## Calculated values of Young's modulus, minimum optical phonon frequency and elastic constant C11 across crystals that contain lead

This table collects the calculated Young's modulus, minimum optical phonon frequency and elastic constant C11 of 13 crystals that contain lead. UPET serves for all calculations, which use PET-OMAD-S.

| crystal | structure | Young's modulus (GPa) | min. optical phonon at Γ (cm⁻¹) | C11 (GPa) |
|---|---|---|---|---|
| CaPb3Se2S2 | R-3m | 67.03 | 36.8 | 83.5 |
| Y3PbC | Pm-3m | 149.70 | 87.7 | 180.1 |
| SiSn3Pb6 | R3m | 32.56 | 14.7 | 51.1 |
| Sn2Pb5Se2S5 | R3m | 63.60 | 25.0 | 85.4 |
| Ge2SnPb3 | P3m1 | 31.45 | 16.3 | 52.2 |
| HgPb2TeS2 | P3m1 | 15.77 | 26.1 | 58.2 |
| CsPbBr3 | cubic perovskite | 19.76 | −26.6 | 50.4 |
| Ge4SnPb | P3m1 | 57.72 | 27.2 | 80.0 |
| Ge2SnPb | R3m | 46.92 | 16.3 | 71.7 |
| KPbCl3 | cubic perovskite | 23.35 | −72.6 | 60.3 |
| Ni3Pb2S2 | R-3m | 64.98 | 46.2 | 90.4 |
| Na2CdPb | F-43m | 27.95 | 75.3 | 31.3 |
| Ge11Pb | P3m1 | 79.78 | 23.4 | 100.1 |

The Young's modulus and the elastic constant C11 follow a common trend: where the Young's modulus is higher, the elastic constant C11 is usually higher too. Compared with KPbCl3, SiSn3Pb6 has a higher Young's modulus (32.56 GPa against 23.35 GPa), yet a lower elastic constant C11 (51.1 GPa against 60.3 GPa), contrary to the trend.

Na2CdPb and HgPb2TeS2 form another exception. Na2CdPb has the higher Young's modulus (27.95 GPa versus 15.77 GPa), yet its elastic constant C11 is lower (31.3 GPa versus 58.2 GPa). With 180.1 GPa, Y3PbC reaches the highest elastic constant C11 of the set. Na2CdPb marks the other end with 31.3 GPa. The table reports imaginary frequencies with a minus sign. A structure with such a frequency is not stable in the form we consider.